Calculated longitudinal speed of sound, shear modulus, density and transverse speed of sound for crystals of three elements

This table lists longitudinal speed of sound, shear modulus, density and transverse speed of sound for 18 crystals of three elements, all calculated with PET-OMAD-S in UPET.

```
crystal          structure  longitudinal speed of sound (km/s)  shear modulus (GPa)  density (g/cm³)  transverse speed of sound (km/s)
HfNbC2            I4_1/amd                               6.587               155.59            10.60                             3.830
Ta4BC               P4/nbm                               5.336               146.22            15.88                             3.034
Hf3Si3N8              R-3m                               7.360               145.48             8.09                             4.240
WMoO6                Fm-3m                               8.195               118.91             5.69                             4.572
TaNbN                   Cm                               5.758               114.85            12.11                             3.079
ZrHfSi4                P-1                               6.216                92.77             6.57                             3.759
ZrSnO4              P2_1/c                               7.162                91.78             6.67                             3.710
TaWN                  P3m1                               5.044                90.60            16.68                             2.330
ZrSnO3    cubic perovskite                               6.533                72.41             6.10                             3.445
GeSn6C5               Pmm2                               5.406                64.97             6.66                             3.123
Sn2AsP              P4/mmm                               4.367                36.32             6.44                             2.375
Y3GaN4               P-4m2                               5.616                30.01             5.09                             2.428
SiGe4Sn3             P-43m                               4.066                24.69             5.28                             2.162
AlIn4Sb5              Imm2                               3.563                20.86             5.45                             1.963
Cu2IBr               P-4m2                               3.494                14.29             5.76                             1.576
Mg4Te3S                 Cm                               3.912                11.88             3.51                             1.839
CsRb3H4              Pm-3m                               2.539                 8.04             2.97                             1.645
K4TeSe              P4/mmm                               3.222                 8.03             2.49                             1.796
```

Roughly speaking, crystals with a higher density tend to have a higher shear modulus too. It doesn't hold for GeSn6C5 compared with WMoO6. Its density is higher (6.66 g/cm³ against 5.69 g/cm³), yet its shear modulus, at 64.97 GPa, is lower than that of WMoO6, at 118.91 GPa. Likewise, for TaWN and Hf3Si3N8 the density is higher for TaWN (16.68 g/cm³ vs. 8.09 g/cm³), while the shear modulus of TaWN is lower, 90.60 GPa against 145.48 GPa.